For 14 crystals that contain silicon, the formation energy and maximum zone-centre phonon frequency without LO shift listed in the table are results of calculations carried out with CP2K 2026.2 at the PBE level.

| crystal | structure | formation energy (eV/atom) | max. phonon at Γ, no LO shift (cm⁻¹) |
|---|---|---|---|
| SnSiO4 | P6_3mc | -1.7746 | 1101.10 |
| LuNbSi2O8 | I-4m2 | -2.8268 | 1021.80 |
| Si4SnC5 | I-4m2 | 0.0403 | 868.00 |
| Si3Sn | P3m1 | 0.1727 | 453.72 |
| CoSi | P2_13 | -0.5165 | 425.35 |
| NiSi | Pmmn | -0.4286 | 406.36 |
| LaFe3Si2 | P6/mmm | -0.3322 | 399.14 |
| SrIn2Si2 | I4/mmm | -0.0594 | 370.24 |
| CaSi | Cmcm | -0.5297 | 369.42 |
| SiSn | P-3m1 | 0.2227 | 366.03 |
| ZrSi3 | I4/mmm | -0.1701 | 330.70 |
| Pt2Si | antifluorite | -0.6883 | 325.05 |
| HfPtSi | half-Heusler | -1.0802 | 262.54 |
| NiSi | CsCl type | -0.2434 | 223.56 |

The highest formation energy in the set belongs to SiSn (0.2227 eV/atom), and the lowest to LuNbSi2O8 (-2.8268 eV/atom). Across the table, the formation energy and the maximum zone-centre phonon frequency without LO shift appear largely unrelated.